r2SCAN calculations performed in VASP provide the volume per atom and minimum direct gap of the 6 crystals that contain zinc collected here.

| crystal | structure | volume per atom (Å³) | minimum direct gap (eV) |
|---|---|---|---|
| ZnCd5S6 | C2/m | 19.899 | 1.0 |
| ZnCdSe2 | Pmc2_1 | 25.671 | 1.4 |
| MgZn3CdSe5 | R3m | 24.609 | 1.5 |
| CaZn2O3 | I-4m2 | 13.524 | 2.0 |
| Zn2SiGeN4 | P2_1 | 10.821 | 3.2 |
| Ca3ZnO4 | Cmmm | 12.816 | 3.6 |

Ca3ZnO4 and ZnCd5S6 mark the two ends of the minimum direct gap range, at 3.6 eV and 1.0 eV respectively. Minimum direct gap and volume per atom are negatively correlated in this set: crystals whose minimum direct gap is larger mostly have a smaller volume per atom.

This does not apply to every pair. ZnCdSe2 has a larger minimum direct gap than ZnCd5S6 (1.4 eV and 1.0 eV) and nevertheless a larger volume per atom (25.671 Å³ and 19.899 Å³). Averaged over the 3 crystals that contain cadmium, the minimum direct gap is 1.3 eV. For the remaining crystals the mean is 2.9 eV.